### Crystals that contain zinc: density, band gap and mean nearest-neighbour distance

Below are the density, band gap and mean nearest-neighbour distance for 8 crystals that contain zinc, calculated with WC as implemented in Quantum ESPRESSO. One thing to bear in mind is that WC usually gives band gaps that are smaller than measured.

```
crystal,density (g/cm³),band gap (eV),mean nearest-neighbour distance (Å)
ZnCdO2 (P-4m2),6.29,0.000,2.0341
MnZn (CsCl type),7.86,0.000,2.5459
HgZnTe2 (P3m1),6.90,0.000,2.6888
MgZn2Cd3O6 (P31m),5.84,0.220,2.0197
ZnCdTe2 (Pmn2_1),5.78,0.802,2.6776
ZnIn4CdO8 (F-43m),6.83,1.053,2.1237
MgZn3O4 (Amm2),4.77,1.207,1.9431
Mg3ZnSe4 (P-43m),3.74,2.041,2.5015
```

On the whole, a higher density goes along with a smaller band gap in this set. The trend breaks for ZnIn4CdO8 relative to MgZn2Cd3O6, where a higher density (6.83 g/cm³ rather than 5.84 g/cm³) comes with a band gap that is larger, namely 1.053 eV rather than 0.220 eV. HgZnTe2 and ZnIn4CdO8 are close in density (6.90 g/cm³ compared with 6.83 g/cm³) while their band gap values, 0.000 eV and 1.053 eV, are well apart.